Mean nearest-neighbour distance, electron affinity, ionisation energy and band gap for single layers

Calculated values of mean nearest-neighbour distance, electron affinity, ionisation energy and band gap for 9 single layers follow. Method: LDA. Program: GPAW.

| crystal | mean nearest-neighbour distance (Å) | electron affinity (eV) | ionisation energy (eV) | band gap (eV) |
|---|---|---|---|---|
| ZrHfS4 | 2.5131 | 5.5 | 6.45 | 0.925 |
| PtO2 | 1.9994 | 5.3 | 6.99 | 1.701 |
| Y2TeSe2 | 2.8354 | 5.1 | 5.97 | 0.905 |
| Bi3SbTe6 | 3.0140 | 4.6 | 5.41 | 0.819 |
| MnSnP2Se5S | 2.2687 | 4.5 | 4.93 | 0.460 |
| In4Te2SeS | 2.6174 | 4.4 | 5.83 | 1.448 |
| Cu2WS4 | 2.2330 | 4.3 | 5.88 | 1.614 |
| B3P2N | 1.5813 | 3.8 | 4.54 | 0.763 |
| Si5C3 | 1.8462 | 3.7 | 5.04 | 1.383 |

A higher ionisation energy mostly goes with a larger band gap in this table. ZrHfS4 has a higher ionisation energy than In4Te2SeS (6.45 eV against 5.83 eV). Its band gap is nevertheless smaller: 0.925 eV against 1.448 eV.